**A comparison of transverse speed of sound and elastic constant C12 across crystals that contain bismuth**

Using MACE-MPA-0 in MACE 0.3.16, I worked out the transverse speed of sound and elastic constant C12 for 8 crystals that contain bismuth, and these calculated values make up the table below.

| crystal | structure | transverse speed of sound (km/s) | C12 (GPa) |
|---|---|---|---|
| GaBiO4 | P3_121 | 0.923 | 22.1 |
| InBi | wurtzite | 1.337 | 26.7 |
| InBi | zinc blende | 1.350 | 28.3 |
| InBiC3N6 | R3c | 1.982 | 47.9 |
| La3BiCl4O4 | I4mm | 2.034 | 44.7 |
| ScNiBi | half-Heusler | 2.461 | 60.9 |
| Hf4BiAsP2 | P-6m2 | 2.570 | 79.4 |
| NaZr2BiO6 | Fm-3m | 3.251 | 89.5 |

Crystals whose transverse speed of sound is higher mostly turn out to have a higher elastic constant C12 as well. La3BiCl4O4 goes against this. Its transverse speed of sound is higher than that of InBiC3N6 (2.034 km/s against 1.982 km/s), yet its elastic constant C12 is lower (44.7 GPa against 47.9 GPa). Looking at the transverse speed of sound, the two ends of the range are NaZr2BiO6 at 3.251 km/s and GaBiO4 at 0.923 km/s. For the 3 crystals that contain indium, the average transverse speed of sound comes to 1.556 km/s, against 2.248 km/s for the remaining crystals.